Below are the distance to the site's neighbours and change in volume per atom of 9 phosphorus-doped crystals. None of these values is measured: each was calculated with MACE-MPA-0, using MACE.

| crystal | crystal structure | defect | mean distance to neighbours (Å) | change in volume (%) |
|---|---|---|---|---|
| SiGe4 | I-4m2 | P-doped, cell of 30 atoms | 2.4211 | -0.62 |
| MgZn3O4 | Pm-3m | P-doped, cell of 32 atoms | 2.3293 | 4.36 |
| LaTaO4 | Cmc2_1 | P-doped, cell of 24 atoms | 2.3696 | 2.36 |
| Ti6CN5 | C2/m | P-doped, cell of 24 atoms | 2.2860 | 4.40 |
| LaGd3O6 | Pm | P-doped, cell of 30 atoms | 3.0224 | 5.32 |
| Sb2As2Te5Se | Cm | P-doped, cell of 30 atoms | 2.9905 | 0.37 |
| Si3Ge2Sn | P3m1 | P-doped, +1% biaxial strain in the (0001) plane, cell of 24 atoms | 2.4168 | -0.77 |
| Si5Ge3 | P3m1 | P-doped, cell of 32 atoms | 2.3978 | -1.11 |
| Ca3CdO4 | Cmmm | P-doped, cell of 32 atoms | 2.5996 | 4.80 |

In this table there is no clear relation between the distance to the site's neighbours and the change in volume per atom. The largest distance to the site's neighbours here is that of P-doped LaGd3O6, 3.0224 Å, and the smallest is found for P-doped Ti6CN5, 2.2860 Å.